# Volume per atom, lattice parameter b and density computed for crystals of space group P2/m that contain rhenium

Calculations with PBEsol in the unnamed code give the volume per atom, lattice parameter b and density of the 6 crystals of space group P2/m that contain rhenium shown in the table.

| crystal | volume per atom (Å³) | b (Å) | density (g/cm³) |
|---|---|---|---|
| ZrNb2Re | 17.4 | 4.5391 | 11.06 |
| TaNb2Re | 16.6 | 4.5385 | 13.84 |
| TiNb2Re | 16.2 | 4.5156 | 10.77 |
| ReW6Mo | 15.5 | 4.4442 | 18.53 |
| ReW3 | 15.4 | 4.4349 | 19.87 |
| Nb2VRe | 15.5 | 4.4243 | 11.32 |

A larger volume per atom mostly goes with a larger lattice parameter b in this table. An exception: Nb2VRe has a larger volume per atom than ReW3 (15.5 Å³ and 15.4 Å³), but the lattice parameter b of Nb2VRe, 4.4243 Å, is smaller than that of ReW3, 4.4349 Å. The largest volume per atom in the table belongs to ZrNb2Re, with 17.4 Å³. The smallest belongs to ReW3, with 15.4 Å³.